### Calculated values of elastic constant C44, bulk modulus and Debye temperature for a set of crystals of space group I4/mcm

For this table we calculated the elastic constant C44, bulk modulus and Debye temperature of 9 crystals of space group I4/mcm, using PET-OMat-S as implemented in UPET 0.3.1. Mean atomic masses are taken from the formulas and are not part of the calculated output.

| crystal | C44 (GPa) | bulk modulus (GPa) | mean atomic mass (u) | elastic Debye temperature (K) |
|---|---|---|---|---|
| PtPb2 | 7 | 64.10 | 203 | 111.66 |
| Ta2Pt | 97 | 228.70 | 186 | 300.29 |
| TlSe | 5 | 20.05 | 142 | 106.52 |
| In2Pt | 17 | 89.91 | 142 | 181.04 |
| Ta5SiB2 | 192 | 244.42 | 119 | 479.55 |
| In2Ni | 21 | 57.19 | 96 | 198.70 |
| Al3Mo5 | 71 | 185.07 | 70 | 466.71 |
| Mn2P | 67 | 123.80 | 47 | 476.14 |
| NaGaS2 | 11 | 31.29 | 39 | 251.87 |

On the whole, elastic constant C44 and bulk modulus rise together here: a higher elastic constant C44 usually comes with a higher bulk modulus. The trend does not hold for In2Ni and PtPb2. In2Ni has a higher elastic constant C44 than PtPb2 (21 GPa and 7 GPa). Its bulk modulus of 57.19 GPa is still lower than the 64.10 GPa of PtPb2. If you sort by elastic constant C44, Ta5SiB2 comes out on top with 192 GPa, while TlSe sits at the bottom with 5 GPa.